Results for crystals that contain tantalum: formation energy, density and volume per atom

This table contains calculated values of formation energy, density and volume per atom for 9 crystals that contain tantalum. The calculations used PBEsol and were carried out in VASP 6.6.1. The mean atomic mass is not a calculated result. It follows directly from the chemical formula.

| crystal | formation energy (eV/atom) | density (g/cm³) | volume per atom (Å³) | mean atomic mass (u) |
|---|---|---|---|---|
| Ta2O5 (I4/mmm) | -2.753 | 5.551 | 18.9 | 63 |
| ScTaZnAs (Pmmn) | -0.337 | 8.359 | 18.2 | 92 |
| TaVO5 (I4mm) | -2.449 | 4.357 | 17.0 | 45 |
| TaAl2Cu (I-4m2) | -0.096 | 8.330 | 14.9 | 75 |
| Ba2LaTaCu2O8 (P4/mmm) | -2.506 | 7.576 | 13.3 | 61 |
| Ti2TaC3 (P-6m2) | -0.605 | 7.094 | 12.2 | 52 |
| Ta3Mo3N4 (P4mm) | -0.901 | 12.897 | 11.4 | 89 |
| ZrTa5N6 (C2/m) | -1.221 | 13.985 | 10.7 | 90 |
| TiTaNbN3 (Imm2) | -1.445 | 9.943 | 10.1 | 61 |

A larger volume per atom is mostly accompanied by a lower density. The tendency does not hold for ScTaZnAs compared with Ti2TaC3. Although the volume per atom of ScTaZnAs is larger (18.2 Å³ against 12.2 Å³), its density, 8.359 g/cm³, is higher than the 7.094 g/cm³ of Ti2TaC3.

ScTaZnAs is denser than Ti2TaC3 although its volume per atom is larger. The reason is the higher mean atomic mass of ScTaZnAs: 92 u against 52 u. Since density is mean atomic mass divided by volume per atom, the heavier atoms more than offset the larger volume. Splitting the table into the 3 crystals that contain nitrogen and the remainder gives mean volumes per atom of 10.7 Å³ and 15.8 Å³, respectively. Of all entries, Ta2O5 has the largest volume per atom, 18.9 Å³, and TiTaNbN3 the smallest, 10.1 Å³.